For 6 films with (010) faces that contain oxygen, the ionisation energy, band gap and mean nearest-neighbour distance were calculated with optB88-vdW, using CP2K, and are listed below.

| crystal | crystal structure | film | ionisation energy (eV) | band gap (eV) | mean nearest-neighbour distance (Å) |
|---|---|---|---|---|---|
| Li2O(010) | Pnma | 9.3 Å | 3.907 | 2.4 | 1.9053 |
| ZrTiO4(010) | P2_12_12 | 12.8 Å | 6.891 | 2.7 | 1.9240 |
| LaCO(010) | C2/m | 5.9 Å | 4.511 | 2.8 | 1.9649 |
| HfSnO4(010) | – | 7 Å, O at the surface | 8.097 | 2.2 | 2.0093 |
| Hf3Sn3S4O8(010) | – | 7 Å, S at the surface | 6.973 | 1.2 | 2.1233 |
| Hf3Sn3Se4O8(010) | – | 7 Å, Se at the surface | 5.897 | 0.4 | 2.1543 |

Crystals with a larger mean nearest-neighbour distance tend to have a smaller band gap. LaCO(010) and Li2O(010) depart from this tendency. The mean nearest-neighbour distance of LaCO(010) is larger (1.9649 Å against 1.9053 Å), but its band gap is larger (2.8 eV against 2.4 eV). Hf3Sn3Se4O8(010) shows the largest mean nearest-neighbour distance in the table, 2.1543 Å. The smallest mean nearest-neighbour distance, 1.9053 Å, belongs to Li2O(010).